Surface energy and mean nearest-neighbour distance for a set of films with (110) faces

For 9 films with (110) faces, the surface energy and mean nearest-neighbour distance were calculated with PET-OMAD-S+D3(BJ), using UPET, and are collected in the table that follows.

| crystal | crystal structure | film | surface energy (J/m²) | mean nearest-neighbour distance (Å) |
|---|---|---|---|---|
| CuCl(110) | zinc blende | 5.6 Å | 0.2 | 2.2368 |
| ZnSnAs2(110) | I-42d | 4.1 Å | 0.8 | 2.4671 |
| GaCuSe2(110) | I-42d | 5.9 Å | 0.6 | 2.3431 |
| LiBO2(110) | I-42d | 8.9 Å | 1.3 | 1.5494 |
| MgO(110) | rock salt | 22.5 Å | 2.9 | 2.0661 |
| ZnCN2(110) | I-42d | 6.2 Å | 0.5 | 1.3898 |
| GaN(110) | zinc blende | 7.9 Å | 2.3 | 1.8964 |
| SnO2(110) | rutile | 10.1 Å | 1.5 | 2.0212 |
| BaTe(110) | rock salt | 19.7 Å | 0.7 | 3.3758 |

The largest mean nearest-neighbour distance in the table belongs to BaTe(110) (3.3758 Å), the smallest to ZnCN2(110) (1.3898 Å). No consistent connection between the mean nearest-neighbour distance and the surface energy can be discerned in these data.